For 11 single layers, the electron affinity, minimum direct gap and ionisation energy were calculated with HSE06@PBE, using GPAW, and are collected in the table below. The structures used here come from an earlier relaxation with LDA.

```
crystal   electron affinity (eV)  minimum direct gap (eV)  ionisation energy (eV)
ZrHf4S10                     4.8                      2.1                    6.80
BiSbSe3                      4.7                      1.3                    5.67
CdMoTeO6                     4.0                      4.9                    8.65
SnSb2Te4                     4.0                      0.9                    4.70
MoS2                         3.6                      2.4                    6.04
WMoS4                        3.6                      2.4                    5.98
SnSe                         3.2                      1.0                    4.14
PbTe                         3.0                      1.5                    4.47
GeS                          2.9                      2.0                    4.69
GaN                          2.5                      3.9                    6.19
PbO                          2.2                      3.4                    5.54
```

No crystal in the table has an ionisation energy above that of CdMoTeO6, which is 8.65 eV, and none has one below that of SnSe, which is 4.14 eV. As a tendency, a higher ionisation energy goes with a larger minimum direct gap. A few crystals may depart from it. The trend does not hold for ZrHf4S10 and PbO. Although ZrHf4S10 has the higher ionisation energy, 6.80 eV compared with 5.54 eV, its minimum direct gap of 2.1 eV is smaller than that of PbO, 3.4 eV. Another case is BiSbSe3 against GeS. With 5.67 eV, BiSbSe3 has a higher ionisation energy than GeS, which has 4.69 eV. Even so, the minimum direct gap of BiSbSe3, 1.3 eV, is smaller than that of GeS, 2.0 eV. Among the crystals, 3 contain molybdenum. Their mean ionisation energy is 6.89 eV, while the other crystals have a mean of 5.28 eV.